Calculation of minimum direct gaps for crystals of two elements

The minimum direct gaps of 11 crystals of two elements have been calculated with HSE06, using Quantum ESPRESSO 7.5. The results are collected in the following table. Prior to these calculations, all structures were relaxed with PBE. It should be kept in mind that the mean atomic mass is given by the formula alone.

```json
[
  {"crystal": "CdS (wurtzite)", "mean atomic mass (u)": 72, "minimum direct gap (eV)": 1.94},
  {"crystal": "Rb2S3 (Cmc2_1)", "mean atomic mass (u)": 53, "minimum direct gap (eV)": 2.43},
  {"crystal": "Cs2S3 (Cmc2_1)", "mean atomic mass (u)": 72, "minimum direct gap (eV)": 2.44},
  {"crystal": "BaS (CsCl type)", "mean atomic mass (u)": 85, "minimum direct gap (eV)": 2.46},
  {"crystal": "K2S (antifluorite)", "mean atomic mass (u)": 37, "minimum direct gap (eV)": 3.37},
  {"crystal": "Na2S (antifluorite)", "mean atomic mass (u)": 26, "minimum direct gap (eV)": 3.37},
  {"crystal": "YH3 (ReO3 type)", "mean atomic mass (u)": 23, "minimum direct gap (eV)": 4.03},
  {"crystal": "BaO (P4/nmm)", "mean atomic mass (u)": 77, "minimum direct gap (eV)": 4.27},
  {"crystal": "YBr3 (ReO3 type)", "mean atomic mass (u)": 82, "minimum direct gap (eV)": 4.72},
  {"crystal": "La2O3 (P-3m1)", "mean atomic mass (u)": 65, "minimum direct gap (eV)": 5.43},
  {"crystal": "RbCl (CsCl type)", "mean atomic mass (u)": 60, "minimum direct gap (eV)": 6.17}
]
```

No consistent trend of the mean atomic mass with the minimum direct gap could be identified in the table. The 6 crystals that contain sulfur have a mean minimum direct gap of 2.67 eV. For the others, the mean is 4.92 eV.